Calculated minimum direct gaps of crystals of four elements

Calculations with HSE06 in the unnamed code gave the minimum direct gaps of 10 crystals of four elements, which are listed in the table. The crystal structures had been relaxed with PBE before these calculations. No calculation was needed for the mean atomic mass, which followed from the formula.

```
crystal       structure  mean atomic mass (u)  minimum direct gap (eV)
Sc2P3H3O9        P6_3/m                  19.4                    6.713
Sr2HfSnO6          I4/m                  56.8                    5.581
LaScTa2O8            Cm                  56.1                    5.309
Sr2ZrTiO6          Pmm2                  41.0                    4.429
Ba2HfTiO6        P4/mmm                  59.7                    3.878
ZrHfTiO6           Imm2                  46.0                    3.258
CsCuAuCl3          Ama2                  83.3                    2.402
Zn3Be2Te3Se2        R3m                  75.5                    1.784
Ag4GeCS6             Cm                  59.0                    1.437
GaInAsP              Cm                  72.6                    0.834
```

The largest minimum direct gap in the table belonged to Sc2P3H3O9 (6.713 eV), the smallest to GaInAsP (0.834 eV). Crystals with a larger minimum direct gap mostly had a lower mean atomic mass. Against this, Sr2HfSnO6 had a larger minimum direct gap than Sr2ZrTiO6 (5.581 eV and 4.429 eV), while its mean atomic mass was higher (56.8 u and 41.0 u). A further departure was recorded for CsCuAuCl3 relative to Ag4GeCS6. Its minimum direct gap was larger (2.402 eV against 1.437 eV), and its mean atomic mass was nevertheless higher (83.3 u against 59.0 u). For the 6 entries that contain oxygen, the mean minimum direct gap came to 4.861 eV. For the others it came to 1.614 eV.